Here we have 8 films that contain iron. For each one the table gives the work function, density of states near the Fermi level and maximum atomic spin moment. These are calculated values, from r2SCAN runs in VASP. The structures used here were not relaxed with the same method. They had been relaxed with PBE first.

| crystal | crystal structure | film | work function (eV) | DOS within 0.2 eV of the Fermi level (states/eV per atom) | max. spin moment of an atom (μB) |
|---|---|---|---|---|---|
| MnFeNi2(100) | I-4m2 | 3.6 Å | 4.01 | 0.85 | 4.135 |
| MnFeCoPt(110) | P4mm | 8.2 Å | 4.76 | 0.47 | 4.087 |
| FeNi2Pt(110) | Pmmm | 8.5 Å | 5.08 | 0.88 | 3.297 |
| FePd(11-20) | R-3m | 9.5 Å | 4.33 | 0.74 | 3.218 |
| FeNi(11-20) | R-3m | 5.0 Å | 4.27 | 0.95 | 3.194 |
| Fe2Ni3(100) | – | 7 Å, Ni at the surface | 4.50 | 0.95 | 3.122 |
| FeMo(110) | – | 9 Å, Fe at the surface | 4.27 | 0.94 | 2.979 |
| LiFeAs(100) | P4/nmm | 3.8 Å | 4.43 | 0.47 | 2.544 |

In this table, knowing the density of states near the Fermi level of a crystal tells you little about its work function. The two are not clearly linked. Look at the 4 crystals that contain nickel. On average their density of states near the Fermi level is 0.91 states/eV per atom. For all the others it is 0.66 states/eV per atom.